## Young's modulus, mean nearest-neighbour distance and density across crystals that contain molybdenum

For 12 crystals that contain molybdenum, we calculated the Young's modulus, mean nearest-neighbour distance and density. The calculations used PET-OMAD-S and were carried out in UPET.

| crystal | structure | Young's modulus (GPa) | mean nearest-neighbour distance (Å) | density (g/cm³) |
|---|---|---|---|---|
| HfTaMo2 | P4/mmm | 106.6 | 2.78 | 13.457 |
| W4Mo3 | Fmm2 | 288.0 | 2.72 | 15.605 |
| ScHfGa2Mo2 | Amm2 | 158.1 | 2.70 | 8.989 |
| Ti2NbAl12Mo | Pmmm | 197.7 | 2.68 | 4.117 |
| VW2MoSi8 | P-1 | 378.4 | 2.56 | 7.783 |
| ZrTaWMoSi8 | P2 | 276.4 | 2.55 | 7.566 |
| Nb5MoN6 | Amm2 | 429.7 | 2.18 | 8.632 |
| WMoB4 | R-3m | 510.6 | 1.93 | 9.889 |
| Na2MoSiO6 | R-3 | 314.9 | 1.93 | 4.446 |
| BaMo2PbO8 | I-4 | 57.1 | 1.92 | 5.902 |
| BaSrMo2O8 | I-4 | 72.7 | 1.92 | 4.893 |
| ZrMoO4F2 | Pmmm | 174.4 | 1.92 | 3.821 |

At the top of the Young's modulus scale sits WMoB4, with 510.6 GPa. At the bottom sits BaMo2PbO8, with 57.1 GPa. Knowing the density of a crystal here says little about its Young's modulus. The mean Young's modulus comes to 363.4 GPa for the 4 crystals that contain tungsten. It comes to 188.9 GPa for all the others.

These results say nothing about whether each crystal can be made. Some of them are purely theoretical.